### Calculated density, effective electron mass and lattice parameter a of crystals of space group Imma that contain oxygen

The following table gives the calculated density, effective electron mass and lattice parameter a of 6 crystals of space group Imma that contain oxygen. The calculations were carried out with LDA in SIESTA.

```
crystal    density (g/cm³)  electron mass (mₑ)  a (Å)
ZnCdSnO4               6.8               0.182  6.104
BiSbBr2O2              7.5               0.462  5.472
ZnCdGeO4               6.5               0.200  5.958
ZnCdSiO4               6.0               0.263  5.790
MgZnSnO4               5.8               0.229  6.045
AlInCdO4               6.4               0.225  5.967
```

A tendency is seen for the effective electron mass to decrease as the lattice parameter a increases: crystals with a larger lattice parameter a mostly show a smaller effective electron mass. Comparison of MgZnSnO4 with ZnCdGeO4 shows a departure from this pattern. The lattice parameter a of MgZnSnO4 is larger (6.045 Å compared with 5.958 Å), whereas its effective electron mass is larger (0.229 mₑ compared with 0.200 mₑ). In the series ZnCdSiO4 5.790 Å, ZnCdGeO4 5.958 Å, ZnCdSnO4 6.104 Å, in which a single element is replaced by the next one down its group, the lattice parameter a rises at each step.